## Table of volume per atom and density for crystals of space group Pm-3n

I ran revPBE calculations in VASP for 13 crystals of space group Pm-3n, and the table collects the resulting volume per atom and density.

| crystal | volume per atom (Å³) | density (g/cm³) |
|---|---|---|
| Cs | 130.0 | 1.70 |
| In | 29.2 | 6.53 |
| Sb | 28.4 | 7.11 |
| Se | 21.3 | 6.16 |
| Au | 19.0 | 17.24 |
| Al | 17.1 | 2.61 |
| Re | 15.3 | 20.25 |
| Rh | 14.8 | 11.56 |
| Cr | 11.9 | 7.27 |
| Ni | 11.3 | 8.60 |
| Co | 10.8 | 9.08 |
| C | 7.4 | 2.70 |
| B | 6.2 | 2.89 |

At the top end of the volume per atom column sits Cs with 130.0 Å³. At the bottom end sits B with 6.2 Å³. For these crystals, knowing the density does not help much in guessing the volume per atom. The relation used here is simple. Density equals mean atomic mass over volume per atom, and with u and Å³ as units the factor 1.6605 converts the result to g/cm³.

As is usual for revPBE, the volumes here are probably slightly too large and the densities slightly too low.